# Calculated entropy at 298 K and lattice thermal conductivity at 300 K of crystals of two elements

We calculated the entropy at 298 K and lattice thermal conductivity at 300 K of 9 crystals of two elements with PET-OMAD-S, running UPET, and the values are set out in the table below.

| crystal | structure | entropy at 298 K (J/(K·mol of atoms)) | lattice thermal conductivity at 300 K (W/(m K)) |
|---|---|---|---|
| Be2C | antifluorite | 6 | 106.0 |
| SiC | wurtzite | 9 | 476.0 |
| SiC | P6_3mc | 9 | 356.3 |
| GeO2 | rutile | 14 | 40.3 |
| SiO2 | I-42d | 14 | 10.5 |
| FeS2 | Pnnm | 18 | 64.9 |
| Si3Ge | R3m | 23 | 62.2 |
| FeAs2 | Pnnm | 27 | 32.8 |
| CdSe | wurtzite | 44 | 7.7 |

Where the entropy at 298 K was higher, the lattice thermal conductivity at 300 K was mostly lower. An exception was found in Si3Ge and SiO2. Although the entropy at 298 K was higher for Si3Ge (23 J/(K·mol of atoms)) than for SiO2 (14 J/(K·mol of atoms)), the lattice thermal conductivity at 300 K of Si3Ge was higher: 62.2 W/(m K) against 10.5 W/(m K). Among the crystals of the table, CdSe had the highest entropy at 298 K, at 44 J/(K·mol of atoms), and Be2C the lowest, at 6 J/(K·mol of atoms).